Calculated density, minimum direct gap and volume per atom for crystals of two elements

Calculations with WC in SIESTA 5.4.2 gave the density, minimum direct gap and volume per atom of the 9 crystals of two elements listed here. The mean atomic mass followed from the formula and was not part of the calculated results.

| crystal | structure | density (g/cm³) | minimum direct gap (eV) | mean atomic mass (u) | volume per atom (Å³) |
|---|---|---|---|---|---|
| MgH2 | Pbcn | 1.47 | 3.6 | 8.8 | 9.90 |
| SiO2 | P6_322 | 2.15 | 6.3 | 20.0 | 15.49 |
| BP | R-3m | 2.92 | 2.4 | 20.9 | 11.87 |
| ZrO2 | I4_1/amd | 4.77 | 4.0 | 41.1 | 14.30 |
| Na2Se | antifluorite | 2.64 | 2.1 | 41.7 | 26.16 |
| GeC | wurtzite | 5.79 | 2.8 | 42.3 | 12.14 |
| BaC2 | C2/c | 3.96 | 2.0 | 53.8 | 22.56 |
| Ta2O5 | Pbam | 6.17 | 2.9 | 63.1 | 16.98 |
| GeSe2 | P3_121 | 4.79 | 0.9 | 76.9 | 26.67 |

- As a tendency, the mean atomic mass was lower for crystals with a larger minimum direct gap.
- Ta2O5 and Na2Se did not follow this tendency. Ta2O5 had the larger minimum direct gap of the two (2.9 eV against 2.1 eV), but its mean atomic mass of 63.1 u was higher than the 41.7 u of Na2Se.
- The largest minimum direct gap was found for SiO2, at 6.3 eV. The smallest minimum direct gap belonged to GeSe2, at 0.9 eV.